**Calculation record: minimum direct gap and ionisation energy of films that contain arsenic**

The following table holds the minimum direct gap and ionisation energy of 14 films that contain arsenic. The values come from calculations in VASP with HSEsol. The geometries had been relaxed with r2SCAN before the present calculations.

| crystal | crystal structure | film | minimum direct gap (eV) | ionisation energy (eV) |
|---|---|---|---|---|
| Ga2AsP(11-20) | R3m | 3.9 Å | 2.7 | 5.90 |
| Al3AsPN(11-20) | P3m1 | 3.7 Å | 2.4 | 6.06 |
| InAs(11-20) | wurtzite | 4.3 Å | 2.4 | 5.80 |
| NaBeAs(11-20) | P6_3/mmc | 7.6 Å | 2.3 | 5.03 |
| MgSiAs2(110) | I-42d | 4.2 Å | 1.9 | 5.86 |
| AlInAs2(11-20) | P3m1 | 10.4 Å | 1.9 | 5.61 |
| GaIn2SbAs2(100) | Imm2 | 8.6 Å | 1.6 | 5.31 |
| AlIn2As3(100) | I-4m2 | 10.5 Å | 1.5 | 5.42 |
| B3SbAs2(11-20) | P3m1 | 7.0 Å | 1.4 | 5.51 |
| GaIn4As5(100) | I-4 | 9.5 Å | 1.4 | 4.97 |
| RbPb2AsBr2(11-20) | P-6m2 | 8.6 Å | 1.3 | 4.45 |
| In3SbAsP(010) | Imm2 | 8.9 Å | 1.2 | 5.14 |
| Ga2In2SbAs3(010) | Cm | 10.6 Å | 1.2 | 5.22 |
| Al2Ga3SbAs3N3(10-10) | P31m | 15.4 Å | 0.8 | 4.73 |

Across the table, the minimum direct gap mostly increases with the ionisation energy. B3SbAs2(11-20) and NaBeAs(11-20) depart from this tendency. The ionisation energy of B3SbAs2(11-20) is higher (5.51 eV against 5.03 eV), but its minimum direct gap is smaller (1.4 eV against 2.3 eV). The mean minimum direct gap is 1.2 eV among the 5 crystals that contain antimony and 2.0 eV among the others. A similar ionisation energy does not imply a similar minimum direct gap: Ga2AsP(11-20) has 5.90 eV and 2.7 eV, MgSiAs2(110) has 5.86 eV and 1.9 eV.